### Computed electron affinity, minimum direct gap and surface energy for films that contain gallium

The 15 films that contain gallium in the table below were treated with PBEsol in CP2K, and their calculated electron affinity, minimum direct gap and surface energy are listed.

```
crystal	crystal structure	film	electron affinity (eV)	minimum direct gap (eV)	surface energy (J/m²)
ScAlGaN3(010)	Imm2	6.5 Å	2.73	1.87	1.14
AlGaO3(0001)	R-3	17.7 Å	3.10	3.74	1.20
LaGaO3(100)	Pnma	8.3 Å	3.50	2.60	1.22
GaAlN2(11-20)	P3m1	9.4 Å	3.58	2.35	2.14
NaLiGa2Te4(100)	I-4	10.1 Å	3.67	1.52	0.34
NaGaTe2(101)	I4/mcm	7.8 Å	3.92	1.16	0.43
AlGa2N3(11-20)	P3m1	6.3 Å	3.97	1.98	2.09
Ga5SbAs4(010)	Cm	8.2 Å	4.03	1.04	0.60
AlGa2Sb3(110)	C222_1	17.4 Å	4.07	0.58	0.79
Ga5Sb4As(100)	I-4	19.0 Å	4.07	0.76	0.70
Ga5InAs6(10-10)	P31m	18.2 Å	4.11	0.72	0.54
GaN(110)	zinc blende	6.4 Å	4.24	1.75	1.92
Ga2Se3(0001)	P6_122	16.0 Å	4.87	0.90	0.10
Al2Ga2InAs5(11-20)	R3m	6.1 Å	4.91	0.42	0.69
GaInO3(10-10)	P6_3/mmc	11.5 Å	5.18	1.11	1.03
```

Values of the minimum direct gap range from 0.42 eV for Al2Ga2InAs5(11-20) to 3.74 eV for AlGaO3(0001). In general, the minimum direct gap tends to be smaller where the electron affinity is larger. The comparison of GaInO3(10-10) with AlGa2Sb3(110) runs counter to this trend. Although GaInO3(10-10) has the larger electron affinity of the two (5.18 eV against 4.07 eV), its minimum direct gap is larger (1.11 eV against 0.58 eV). The 3 crystals that contain oxygen have a mean minimum direct gap of 2.48 eV, compared with 1.25 eV for the remainder.